Listed below are the electron affinity, minimum direct gap and surface energy relative to the bulk and H2 of 6 films with (10-10) faces. The values were calculated with GPAW at the PBEsol level.

| crystal | crystal structure | film | electron affinity (eV) | minimum direct gap (eV) | surface energy against bulk and H2 (J/m²) |
|---|---|---|---|---|---|
| C(10-10) | P6_3/mmc | 4.3 Å, H-capped | 1.0 | 2.55 | −0.6 |
| SnC(10-10) | wurtzite | 15.4 Å, H-capped | 2.9 | 1.49 | −0.2 |
| SiC(10-10) | wurtzite | 8.0 Å, H-capped | 2.2 | 3.06 | 0.0 |
| SiGe(10-10) | P6_3mc | 13.6 Å, H-capped | 3.8 | 0.53 | 0.2 |
| Ge(10-10) | R-3 | 3.6 Å, H-capped | 3.2 | 2.23 | 0.3 |
| GeSn(10-10) | wurtzite | 7.5 Å, H-capped | 3.7 | 0.81 | 0.4 |

The upper end of the minimum direct gap range is occupied by SiC(10-10) (3.06 eV) and the lower end by SiGe(10-10) (0.53 eV). In most cases, the electron affinity is smaller where the minimum direct gap is larger. One counterexample is found in SiC(10-10), whose minimum direct gap is larger than that of C(10-10) (3.06 eV against 2.55 eV) while its electron affinity is larger (2.2 eV against 1.0 eV). For the 3 crystals that contain carbon, the minimum direct gap averages 2.37 eV, against 1.19 eV for all other entries.